Using PBEsol as implemented in VASP, the formation energy and density of 9 crystals of four elements were calculated. The results are shown below. The mean atomic mass is included for comparison. It follows from the formula and was not calculated.

```
crystal       structure  formation energy (eV/atom)  mean atomic mass (u)  density (g/cm³)
Ga2Tl2Te3Se        Pma2                     -0.3709                   126            7.354
Ge2Sb2Te3Se2         Cm                     -0.1115                   103            6.098
PdPtSiGe         Pmn2_1                     -0.5991                   101           10.855
Ag6SbPS6             R3                     -0.1137                    71            5.652
Ca3Nb4Pb3S16       C2/m                     -0.9500                    63            4.027
AlIn4BP6           P3m1                     -0.0624                    57            4.250
NbAgSO2            Ima2                     -1.5084                    53            5.877
Zr2NbCN2           Immm                     -1.4572                    53            7.522
BaCa2Ti3O9         Cmmm                     -3.2095                    34            4.743
```

Where the formation energy is higher, the mean atomic mass is mostly higher as well. Not every pair follows the pattern. For AlIn4BP6 and Ga2Tl2Te3Se, the formation energies are -0.0624 eV/atom and -0.3709 eV/atom, so AlIn4BP6 has the higher formation energy, yet the mean atomic masses are 57 u and 126 u, and the mean atomic mass of AlIn4BP6 is the lower one. The formation energy ranges from -3.2095 eV/atom for BaCa2Ti3O9 to -0.0624 eV/atom for AlIn4BP6.